This table gives calculated minimum direct gaps for 11 crystals that contain gallium. The method is PBEsol, and the calculations were done in CP2K. The structures were relaxed with a different method, PBE, before these calculations. The mean atomic mass is given for reference. It is derived from the formula, not computed.

| crystal | minimum direct gap (eV) | mean atomic mass (u) |
|---|---|---|
| ScAlGaN3 (I4mm) | 0.8 | 30.61 |
| Sc2AlGa2N5 (I4mm) | 0.3 | 32.64 |
| Ga2O3 (R-3c) | 2.4 | 37.49 |
| LaYGa2O6 (R32) | 3.4 | 46.33 |
| GaInO3 (P6_3/mmc) | 1.4 | 46.51 |
| Y6ScGaN8 (C2/m) | 0.6 | 47.51 |
| Al3Ga2As3P2 (Imm2) | 1.3 | 50.71 |
| Ba4TaGaO8 (C2/m) | 3.3 | 66.28 |
| AlGa4As5 (I-4) | 0.3 | 68.05 |
| TaGaC2 (R3m) | 1.5 | 68.67 |
| Ga3In3As2P4 (Cm) | 0.2 | 68.95 |

The minimum direct gap ranges from 0.2 eV for Ga3In3As2P4 to 3.4 eV for LaYGa2O6. Knowing the mean atomic mass of a crystal here says little about its minimum direct gap.